## Sheets that contain hafnium: calculated effective hole mass and electron affinity

The table below lists the effective hole mass and electron affinity of 7 sheets that contain hafnium, all of which were calculated with rev-vdW-DF2 in CP2K 2026.2. Structural relaxation had already been carried out with PBE+D3(BJ) before these values were calculated.

```
crystal              form  hole mass (mₑ)  electron affinity (eV)
Hf3Se2S4     single layer            0.22                     5.2
Hf2TiS6      single layer            0.22                     5.8
Zr3HfSe8         2 layers            0.18                     5.4
ZrHfN2Cl2    single layer            8.18                     4.8
HfSe2        single layer            0.18                     5.1
ZrHf2Ti2S10  single layer            0.21                     5.8
ZrHf2Se4S2   single layer            0.18                     5.3
```

The effective hole mass and the electron affinity do not appear to be connected in any clear way for these crystals. If we group together the 4 crystals that contain sulfur, their mean electron affinity comes to 5.5 eV, while the other crystals average 5.1 eV.